## Onset of strong absorption, median optical transition energy and refractive index at 193 nm of crystals of three elements from calculation

For 7 crystals of three elements, the onset of strong absorption, median optical transition energy and refractive index at 193 nm were calculated with r2SCAN (shifted to the HSE03 gap) using VASP and are given below.

```json
[
  {"crystal": "Mo3SiGe5 (C2)", "onset of absorption above 10 per μm (eV)": 1.1, "median optical transition energy (eV)": 2.603, "refractive index at 193 nm": 2.5},
  {"crystal": "Al7InN8 (P-3m1)", "onset of absorption above 10 per μm (eV)": 6.2, "median optical transition energy (eV)": 9.994, "refractive index at 193 nm": 3.0},
  {"crystal": "ZnCN2 (R-3m)", "onset of absorption above 10 per μm (eV)": 5.2, "median optical transition energy (eV)": 8.236, "refractive index at 193 nm": 2.1},
  {"crystal": "MoSiGe (P3_212)", "onset of absorption above 10 per μm (eV)": 1.3, "median optical transition energy (eV)": 3.071, "refractive index at 193 nm": 2.7},
  {"crystal": "CdCN2 (R-3m)", "onset of absorption above 10 per μm (eV)": 5.0, "median optical transition energy (eV)": 8.212, "refractive index at 193 nm": 2.0},
  {"crystal": "Mo3Si4Ge2 (C2)", "onset of absorption above 10 per μm (eV)": 1.4, "median optical transition energy (eV)": 3.256, "refractive index at 193 nm": 2.7},
  {"crystal": "AlAgSe2 (I-42d)", "onset of absorption above 10 per μm (eV)": 3.6, "median optical transition energy (eV)": 6.263, "refractive index at 193 nm": 2.4}
]
```

The onset of strong absorption ranges from 1.1 eV for Mo3SiGe5 to 6.2 eV for Al7InN8. The sequence of the crystals is the same whether they are sorted by median optical transition energy or by onset of strong absorption. Averaged over the 3 crystals that contain germanium, the onset of strong absorption is 1.3 eV, compared with 5.0 eV for the rest.